Listed below are 7 crystals of space group P-1 that contain strontium together with their volume per atom and density, as obtained from calculations with PBE in VASP. The mean atomic mass in the table is not a calculated result but follows directly from the chemical formula.

```
crystal  volume per atom (Å³)  mean atomic mass (u)  density (g/cm³)
Sr4GeN4                  18.6                 53.24             4.75
SrCaF4                   15.4                 33.95             3.66
Sr2AlO                   26.1                 54.56             3.47
SrAlO4                   14.3                 29.77             3.47
Sr2Al2O                  27.8                 49.04             2.93
Sr                       55.1                 87.62             2.64
NaSr                     48.6                 55.30             1.89
```

The data suggest that volume per atom and mean atomic mass are linked, in the sense that a higher mean atomic mass is mostly found together with a larger volume per atom. A counterexample is provided by Sr2Al2O and Sr4GeN4. The former has the larger volume per atom, 27.8 Å³ as opposed to 18.6 Å³, but the lower mean atomic mass, 49.04 u as opposed to 53.24 u. The volume per atom ranges from 14.3 Å³ for SrAlO4 to 55.1 Å³ for Sr.

With PBE, calculated volumes are usually a little too large. The densities are correspondingly slightly low.